This entry lists 10 point defects in crystals that contain copper together with their density of states near the Fermi level, outward shift of the neighbours and maximum shift of a host atom, which I obtained from PBEsol calculations in Quantum ESPRESSO.

\begin{tabular}{lrrrrr}
\hline
crystal & crystal structure & defect & DOS within 0.4 eV of the Fermi level (states/eV per atom) & mean outward shift of neighbours (Å) & max. shift of a host atom (Å) \\
\hline
Hf2Cu & I4/mmm & Cu vacancy, cell of 26 atoms & 0.59 & 0.012 & 0.11 \\
Al2Cu & antifluorite & Al-on-Cu antisite, cell of 24 atoms & 0.27 & 0.126 & 0.13 \\
Cu & fcc & Cu vacancy, cell of 26 atoms & 0.27 & -0.025 & 0.03 \\
CuPt2W & P4/mmm & Cu-on-Pt antisite, cell of 32 atoms & 0.47 & -0.030 & 0.04 \\
ZrCuSi2 & P4/nmm & Zr vacancy, cell of 31 atoms & 0.39 & -0.056 & 0.11 \\
AlCu & P4/mmm & Al vacancy, +1.5\% biaxial strain in the (001) plane, cell of 31 atoms & 0.28 & -0.053 & 0.07 \\
CaCu5 & P6/mmm & Cu vacancy (8-fold site), cell of 35 atoms & 0.41 & -0.002 & 0.04 \\
Zr3ZnCu2 & Fd-3m & Zn-on-Zr antisite, cell of 24 atoms & 0.97 & -0.039 & 0.08 \\
CaCuO2 & P4/mmm & O vacancy, cell of 31 atoms & 0.17 & -0.059 & 0.13 \\
Al3CoCu2 & P4/mmm & Cu vacancy, cell of 23 atoms & 0.33 & -0.040 & 0.08 \\
\hline
\end{tabular}

As far as I can tell, the density of states near the Fermi level and the outward shift of the neighbours vary independently in this table. In this set the density of states near the Fermi level is lowest for the O vacancy in CaCuO2 (0.17 states/eV per atom) and highest for the Zn-on-Zr antisite in Zr3ZnCu2 (0.97 states/eV per atom).